For 8 crystals that contain copper, I ran PBE calculations in VASP and collected the volume per atom, net spin moment per atom and formation energy in the table below. The mean atomic mass column needs no calculation, since it is fixed by the formula.

| crystal | structure | volume per atom (Å³) | mean atomic mass (u) | net moment per atom (μB) | formation energy (eV/atom) |
|---|---|---|---|---|---|
| Co3Ni3Cu2 | P4mm | 11.2 | 60.00 | 0.840 | 0.09 |
| CuF2 | P2_1/c | 12.0 | 33.85 | 0.333 | -1.51 |
| Fe2Ni4CuPt | P2/m | 12.0 | 75.64 | 1.055 | -0.02 |
| GaInCu2O5 | P6_3/mmc | 12.1 | 43.51 | 0.215 | -1.10 |
| V2CuO6 | C2/m | 12.9 | 29.05 | 0.111 | -1.93 |
| GaNi3Cu6Pd4 | R3 | 13.0 | 75.20 | 0.000 | -0.08 |
| Y2Co3Cu9As7 | P-6 | 14.9 | 69.09 | 0.003 | -0.23 |
| FeCu3Sb2 | P4mm | 16.5 | 81.67 | 0.448 | 0.12 |

The extremes of the formation energy are FeCu3Sb2 at 0.12 eV/atom and V2CuO6 at -1.93 eV/atom. There is a tendency for the mean atomic mass to be higher where the formation energy is higher.

Compare Co3Ni3Cu2 with GaNi3Cu6Pd4: at 0.09 eV/atom against -0.08 eV/atom, the formation energy of Co3Ni3Cu2 is higher, while its mean atomic mass of 60.00 u is lower than the 75.20 u of GaNi3Cu6Pd4. Of these crystals, 3 contain nickel. Their mean formation energy is 0.00 eV/atom, while the others have a mean of -0.93 eV/atom.

PBE volumes are usually slightly above the measured values, and the densities slightly below.